## Calculated minimum direct gap and ionisation energy of films with (001) faces that contain oxygen

This report covers 10 films with (001) faces that contain oxygen. Their minimum direct gap and ionisation energy were obtained from PBE calculations carried out in CP2K and are given in the following table. The structures used here were relaxed beforehand with PBEsol.

| crystal | crystal structure | film | minimum direct gap (eV) | ionisation energy (eV) |
|---|---|---|---|---|
| MgTa2O6(001) | P4_2/mnm | 9.2 Å | 2.7 | 7.6 |
| MoPbO4(001) | I4_1/a | 12.0 Å | 2.6 | 7.0 |
| NbAlO4(001) | C2/m | 12.3 Å | 3.4 | 6.9 |
| TaNO(001) | P2_1/c | 5.1 Å | 2.0 | 6.8 |
| YGaO3(001) | C2/m | 18.1 Å | 1.7 | 6.7 |
| TiO2(001) | Pnma | 18.0 Å | 2.8 | 6.6 |
| ScInO3(001) | C2/m | 19.7 Å | 2.9 | 6.5 |
| LaTaO4(001) | P2_1/c | 3.8 Å | 4.2 | 5.8 |
| LaScO3(001) | Pnma | 8.5 Å | 3.6 | 5.6 |
| ZrSeO(001) | P2_13 | 5.8 Å | 1.9 | 5.3 |

The values of ionisation energy are bounded by those of MgTa2O6(001) and ZrSeO(001), at 7.6 eV and 5.3 eV respectively. For these crystals, ionisation energy and minimum direct gap appear to vary independently of each other.